For 7 point defects in crystals that contain oxygen, the table gives the maximum gap near the Fermi level and maximum atomic spin moment. The calculations used DD-PBE0 as implemented in the unnamed code. Before these calculations, the structures were relaxed with HSE06.

```
crystal    crystal structure                      defect  max. gap near the Fermi level (eV)  max. spin moment of an atom (μB)
Nb2O5                   C2/c   H-doped, cell of 28 atoms                                 2.6                              0.39
TiBi2O5               Cmc2_1   P-doped, cell of 32 atoms                                 1.9                              0.47
HfSiO4              I4_1/amd  Ir-doped, cell of 48 atoms                                 3.4                              0.47
Y2O3                   P-3m1   P-doped, cell of 45 atoms                                 2.7                              0.58
SnO2                P4_2/mnm  Ir-doped, cell of 24 atoms                                 2.5                              0.60
Al4Bi2O9                Pbam  Ti-doped, cell of 30 atoms                                 3.4                              0.68
Ba2LaTaO6                R-3   N-doped, cell of 30 atoms                                 2.6                              0.70
```

Across the table, the maximum atomic spin moment does not predict the maximum gap near the Fermi level in any clear way.